# Debye temperature, Young's modulus, Poisson's ratio and entropy at 298 K of crystals that contain scandium

This table gives calculated values of the Debye temperature, Young's modulus, Poisson's ratio and entropy at 298 K for 9 crystals that contain scandium. The calculations used PET-OMAD-S as implemented in UPET 0.3.1.

```
crystal     structure  elastic Debye temperature (K)  Young's modulus (GPa)  Poisson's ratio  entropy at 298 K (J/(K·mol of atoms))
ScHfB4           Pmmm                            786                    453            0.130                                   13.2
ScHfN2         P4/mmm                            638                    420            0.190                                   17.4
Sc3AlC          Pm-3m                            631                    192            0.171                                   23.7
ScGa2Cu3O6       C2/m                            457                    145            0.343                                   21.8
Sc2CuRu        P4/mmm                            368                    134            0.310                                   32.4
Sc3Au2Rh        P-3m1                            265                    113            0.341                                   40.7
ScAlIn2        P4/mmm                            291                     91            0.281                                   35.9
NaScS2           R-3m                            433                     86            0.230                                   27.8
Na3ScIn2S6       C2/m                            348                     75            0.250                                   31.5
```

The entropy at 298 K ranges from 13.2 J/(K·mol of atoms) for ScHfB4 to 40.7 J/(K·mol of atoms) for Sc3Au2Rh. The entropy at 298 K and the Debye temperature broadly move in opposite directions: where the entropy at 298 K is higher, the Debye temperature is mostly lower. Sc3AlC and ScGa2Cu3O6 go against this tendency. The entropy at 298 K of Sc3AlC is higher (23.7 J/(K·mol of atoms) against 21.8 J/(K·mol of atoms)), while its Debye temperature is higher: 631 K against 457 K.